Using the unnamed code with PBEsol, the Young's modulus and minimum direct gap of 9 crystals of space group Pmm2 that contain oxygen were calculated, and they are listed in the following table.

| crystal | Young's modulus (GPa) | minimum direct gap (eV) |
|---|---|---|
| RbLaSeO | 29.19 | 1.094 |
| Ca2In2O5 | 86.81 | 1.387 |
| Ti2SnPb3O9 | 95.56 | 1.999 |
| HfTi2Pb3O9 | 97.30 | 2.273 |
| CaZrTiPbO6 | 102.41 | 3.004 |
| ZrTi2Pb3O9 | 110.28 | 2.294 |
| SrCaHfTiO6 | 156.58 | 2.926 |
| BaZr2SnO6 | 167.05 | 2.927 |
| BaSrZr2O6 | 206.79 | 3.486 |

The Young's modulus of BaSrZr2O6, 206.79 GPa, is the highest value in the table, and that of RbLaSeO, 29.19 GPa, is the lowest. As a tendency, the Young's modulus increases with the minimum direct gap, so crystals with a larger minimum direct gap mostly show a higher Young's modulus. The tendency does not hold for CaZrTiPbO6 and SrCaHfTiO6. Although the minimum direct gap of CaZrTiPbO6 is larger (3.004 eV against 2.926 eV), its Young's modulus is lower (102.41 GPa against 156.58 GPa). For the 4 crystals that contain zirconium, the mean Young's modulus comes to 146.63 GPa. The remaining crystals have a mean of 93.09 GPa. These calculations do not show whether all of these crystals can be made, and some of them exist only on paper.